### Calculated minimum optical phonon frequency and maximum zone-centre phonon frequency without LO shift of crystals that contain antimony

Each row gives the calculated minimum optical phonon frequency and maximum zone-centre phonon frequency without LO shift of one of 16 crystals that contain antimony (MACE-MPA-0, MACE 0.3.16).

```
crystal,structure,min. optical phonon at Γ (cm⁻¹),"max. phonon at Γ, no LO shift (cm⁻¹)"
Au3SbO4,P-43n,-152,539
Zn2AuSbO4,P2/m,-246,451
SnBiSbTe4,I-4m2,-103,105
Sb3Te4,P6_3/m,-32,147
GaIn5SbAs5,P3m1,26,227
Mo3Sb2,R-3m,52,162
In5B2Sb7,R3m,19,470
CeTi2Sn2Sb,P4mm,34,191
Al2InSb3,I-4m2,52,289
AlGa4Sb5,Imm2,46,284
GdNiSb,half-Heusler,146,161
B3Sb2As,I-4m2,102,465
Ba3SbN,Pm-3m,-80,82
MgSnSb2,Ima2,-94,217
B4SbAsP2,Pmm2,106,553
GeSb2S4,I-4m2,-174,225
```

In this table, maximum zone-centre phonon frequency without LO shift and minimum optical phonon frequency show no clear relation. Similar in maximum zone-centre phonon frequency without LO shift, at 227 cm⁻¹ and 225 cm⁻¹, GaIn5SbAs5 and GeSb2S4 differ clearly in minimum optical phonon frequency, at 26 cm⁻¹ and −174 cm⁻¹. The 3 crystals that contain arsenic average 78 cm⁻¹ in minimum optical phonon frequency, the others −41 cm⁻¹. The highest minimum optical phonon frequency belongs to GdNiSb (146 cm⁻¹), the lowest to Zn2AuSbO4 (−246 cm⁻¹). Any negative phonon frequency in the table is an imaginary one, and its presence means that this form of the structure is not stable.